Calculated values of formation energies are reported here for 9 crystals that contain strontium. They were obtained with GPAW at the PBEsol level. Unlike the other columns, the mean atomic mass is obtained from the formula alone and not from the calculations.

```
crystal     structure  mean atomic mass (u)  formation energy (eV/atom)
Sr3Sc2TiO9      P-3m1                    36                      −2.983
Sr3NbAlO7        I4mm                    41                      −2.996
BaSr2Ru3O9     P4/mmm                    51                      −1.842
SrCl2        fluorite                    53                      −2.578
BaSrNiBiO6      F-43m                    59                      −1.722
KSrHfBiO6      P4/nmm                    61                      −2.263
Sr10Si3Ge3       F222                    74                      −0.501
SrAlPt          P-6m2                   103                      −0.737
Sr2TiCrTe6      P-3m1                   104                      −0.772
```

The formation energy ranges from −2.996 eV/atom for Sr3NbAlO7 to −0.501 eV/atom for Sr10Si3Ge3. As a rule, though not in every case, the mean atomic mass is higher for crystals whose formation energy is higher. Sr10Si3Ge3 and Sr2TiCrTe6 depart from this trend: Sr10Si3Ge3 has the higher formation energy (−0.501 eV/atom against −0.772 eV/atom), yet its mean atomic mass is lower (74 u against 104 u).